Calculated mean nearest-neighbour distance, bulk modulus, elastic constant C11 and birefringence of crystals of space group R-3 that contain oxygen

Calculations with PBEsol in VASP 6.6.1 gave mean nearest-neighbour distance, bulk modulus, elastic constant C11 and birefringence for 11 crystals of space group R-3 that contain oxygen. The results are listed below.

```
crystal    mean nearest-neighbour distance (Å)  bulk modulus (GPa)  C11 (GPa)  birefringence, extraordinary less ordinary index
CaMgC2O6                                 1.480               96.56      205.9                                             -0.19
Mg6WTeO12                                1.953              135.61      235.2                                             -0.05
LaMg2TaO6                                2.044              157.49      275.1                                              0.06
Li2TaNbO6                                1.982              148.78      270.4                                              0.11
MgSiO3                                   1.818              202.22      438.4                                             -0.04
MgHfO3                                   2.028              154.68      298.2                                             -0.15
CaMgSi2O6                                1.856              133.06      360.7                                             -0.02
ScAlO3                                   1.957              165.37      393.2                                             -0.15
CaMgGe2O6                                1.941              113.13      287.5                                             -0.12
Al3InO6                                  1.890              171.32      372.2                                             -0.11
ScAlBi2O6                                2.034              127.00      261.1                                             -0.17
```

MgSiO3 has the highest bulk modulus in the table, 202.22 GPa. The lowest bulk modulus belongs to CaMgC2O6, with 96.56 GPa. Sorted by elastic constant C11, the crystals show a mostly rising bulk modulus. A crystal with a higher elastic constant C11 usually has a higher bulk modulus. CaMgSi2O6 does not follow this. Its elastic constant C11 is higher than that of LaMg2TaO6, 360.7 GPa against 275.1 GPa. Yet its bulk modulus is lower: 133.06 GPa against 157.49 GPa. A further exception follows. CaMgGe2O6 has a higher elastic constant C11 than Mg6WTeO12 (287.5 GPa against 235.2 GPa). Its bulk modulus is lower (113.13 GPa against 135.61 GPa). The crystals that contain calcium number 3. Their bulk modulus is 114.25 GPa on average, against 157.81 GPa for the others. Limitation: the calculations do not establish that each crystal can be made. Some are purely hypothetical.